## Debye temperature, longitudinal speed of sound and minimum optical phonon frequency for a set of crystals that contain sulfur

The table below lists the Debye temperature, longitudinal speed of sound and minimum optical phonon frequency of 12 crystals that contain sulfur, all calculated with PET-OMat-S in UPET 0.3.1.

```
crystal     structure  elastic Debye temperature (K)  longitudinal speed of sound (km/s)  min. optical phonon at Γ (cm⁻¹)
Hg3SeS2         I-4m2                            163                                 3.0                               24
ZrPt2SnS8        C2/m                            247                                 3.6                             -101
Cd3HgSeS3        P3m1                            194                                 3.7                               26
ZnSnSeS        P4/mmm                            267                                 4.1                             -105
Zn2TeS          P-4m2                            261                                 4.2                               64
Zn2HgS3         I-4m2                            263                                 4.2                               36
Be2Cd5S7          R3m                            240                                 4.4                               26
Mg4TeSeS2        P3m1                            259                                 4.8                               37
Y2MgS4          P-6m2                            197                                 4.8                               41
Al2TeS         P4/mmm                            304                                 4.8                             -175
Mg5Zn3SeS7       P3m1                            326                                 5.5                               30
MgBe3HgS5         R3m                            388                                 5.6                               36
```

A tendency can be seen for the Debye temperature to be higher in crystals whose longitudinal speed of sound is higher. For Y2MgS4 and ZnSnSeS the tendency does not hold. With 4.8 km/s, the longitudinal speed of sound of Y2MgS4 is higher than the 4.1 km/s of ZnSnSeS, yet its Debye temperature, 197 K, is lower than 267 K. The longitudinal speed of sound spans from 3.0 km/s for Hg3SeS2 up to 5.6 km/s for MgBe3HgS5.

By convention, imaginary phonon frequencies are listed in the table as negative values. Any such value shows that the structure is unstable in this form. These calculations leave open whether each crystal can be made. Several may exist only on paper.